Listed here are 15 crystals of three elements together with their density of states near the Fermi level and Fermi velocity. The values come from PBE calculations run in Quantum ESPRESSO. These calculations start from structures that had already been relaxed with LDA. Mean atomic masses are derived from the formulas and are not outputs of the calculations.

| crystal | structure | DOS within 0.2 eV of the Fermi level (states/eV per atom) | mean Fermi velocity (×10⁵ m/s) | mean atomic mass (u) |
|---|---|---|---|---|
| VBC | P-6m2 | 0.627 | 4.461 | 24.6 |
| CoNiSi2 | P4mm | 0.459 | 3.410 | 43.4 |
| NiPdSi2 | P4mm | 0.275 | 6.483 | 55.3 |
| Nb2AsP | Imm2 | 0.168 | 3.366 | 72.9 |
| CuPbO2 | P4/mmm | 0.310 | 4.949 | 75.7 |
| NiIrSi2 | P4mm | 0.396 | 4.409 | 76.8 |
| NiPtSi2 | P4mm | 0.244 | 5.811 | 77.5 |
| NbAlRu2 | P4/mmm | 0.303 | 4.540 | 80.5 |
| In2CoNi | P4/mmm | 0.535 | 4.818 | 86.8 |
| PdPTe | Cm | 0.422 | 7.581 | 88.3 |
| In2SbP | Cm | 0.412 | 8.385 | 95.6 |
| MgHfSb2 | R-3m | 0.315 | 6.076 | 111.6 |
| TaWMo | Fmm2 | 0.464 | 7.901 | 153.6 |
| AgAu2Sn | P-6m2 | 0.493 | 7.890 | 155.1 |
| MgHfBi2 | R-3m | 0.361 | 5.563 | 155.2 |

Among these crystals, VBC has the highest density of states near the Fermi level (0.627 states/eV per atom) and Nb2AsP the lowest (0.168 states/eV per atom). The density of states near the Fermi level does not follow the mean atomic mass in any clear way across this set.